Computed mean nearest-neighbour distance and surface energy in films with (10-11) faces

Calculations with PET-MAD-S 1.6 in UPET 0.3.1 give the mean nearest-neighbour distance and surface energy of the 11 films with (10-11) faces listed here.

```json
[
  {"crystal": "Nb2WMo2(10-11)", "crystal structure": "R-3m", "film": "11.3 Å", "mean nearest-neighbour distance (Å)": 2.68, "surface energy (J/m²)": 3.08},
  {"crystal": "PdIr(10-11)", "crystal structure": "R-3m", "film": "9.4 Å", "mean nearest-neighbour distance (Å)": 2.66, "surface energy (J/m²)": 2.16},
  {"crystal": "Cu3Pt2(10-11)", "crystal structure": "R-3m", "film": "6.9 Å", "mean nearest-neighbour distance (Å)": 2.50, "surface energy (J/m²)": 1.95},
  {"crystal": "Zr(10-11)", "crystal structure": "hcp", "film": "9.9 Å", "mean nearest-neighbour distance (Å)": 3.03, "surface energy (J/m²)": 1.77},
  {"crystal": "ThCu2(10-11)", "crystal structure": "P6/mmm", "film": "10.1 Å", "mean nearest-neighbour distance (Å)": 2.61, "surface energy (J/m²)": 1.22},
  {"crystal": "AlAg(10-11)", "crystal structure": "R-3m", "film": "10.2 Å", "mean nearest-neighbour distance (Å)": 2.70, "surface energy (J/m²)": 0.98},
  {"crystal": "Ag(10-11)", "crystal structure": "R-3m", "film": "9.8 Å", "mean nearest-neighbour distance (Å)": 2.86, "surface energy (J/m²)": 0.96},
  {"crystal": "Al(10-11)", "crystal structure": "hcp", "film": "10.9 Å", "mean nearest-neighbour distance (Å)": 2.80, "surface energy (J/m²)": 0.95},
  {"crystal": "Sn4As3(10-11)", "crystal structure": "R-3m", "film": "7.0 Å", "mean nearest-neighbour distance (Å)": 2.74, "surface energy (J/m²)": 0.53},
  {"crystal": "BaCd2Sb2(10-11)", "crystal structure": "P-3m1", "film": "7.5 Å", "mean nearest-neighbour distance (Å)": 2.95, "surface energy (J/m²)": 0.34},
  {"crystal": "In(10-11)", "crystal structure": "R-3m", "film": "8.6 Å", "mean nearest-neighbour distance (Å)": 3.31, "surface energy (J/m²)": 0.32}
]
```

Of the crystals in the table, Nb2WMo2(10-11) has the highest surface energy at 3.08 J/m², and In(10-11) has the lowest, at 0.32 J/m². On the whole, the crystals whose surface energy is higher are those whose mean nearest-neighbour distance is smaller. The trend does not hold everywhere. Compared with Sn4As3(10-11), Zr(10-11) has a higher surface energy (1.77 J/m² against 0.53 J/m²), but its mean nearest-neighbour distance is larger (3.03 Å against 2.74 Å).